# Distance to the site's neighbours and change in volume per atom for a set of point defects in crystals that contain platinum

I ran SevenNet-l3i5 calculations in SevenNet for 7 point defects in crystals that contain platinum. The table gives the resulting distance to the site's neighbours and change in volume per atom for each of them.

```
crystal     crystal structure                                            defect  mean distance to neighbours (Å)  change in volume (%)
PdPt                   P4/mmm  25% Fe, −0.75% biaxial strain in the (001) plane                             2.78                 -1.86
PtBiSb                     R3                                          12.5% In                             2.85                 -0.74
MnCoPd3Pt3              P-4m2                                          8.33% Cu                             2.72                 -0.73
LiMgPtSn                F-43m                        Ti-doped, cell of 32 atoms                             2.76                 -0.48
CoCuPt2                  Pmmm                                            25% Pd                             2.67                 -0.20
K2PtCl4                P4/mmm                         S-doped, cell of 28 atoms                             2.16                 -0.19
Cu3PtSn4                 P2/m                                          8.33% Zn                             2.75                  0.86
```

The largest change in volume per atom in the table belongs to Cu3PtSn4 with 8.33% Zn (0.86 %), the smallest to PdPt with 25% Fe (-1.86 %). A larger distance to the site's neighbours tends to come with a smaller change in volume per atom here, although the pattern is not strict. Compare Cu3PtSn4 with 8.33% Zn with CoCuPt2 with 25% Pd: with distance to the site's neighbours values of 2.75 Å and 2.67 Å, the distance to the site's neighbours of Cu3PtSn4 with 8.33% Zn is larger. Its change in volume per atom, however, is larger, at 0.86 % against -0.20 %. With distance to the site's neighbours values of 2.78 Å and 2.76 Å, PdPt with 25% Fe and Ti-doped LiMgPtSn are hard to tell apart by distance to the site's neighbours. Their change in volume per atom separates them clearly, -1.86 % against -0.48 %.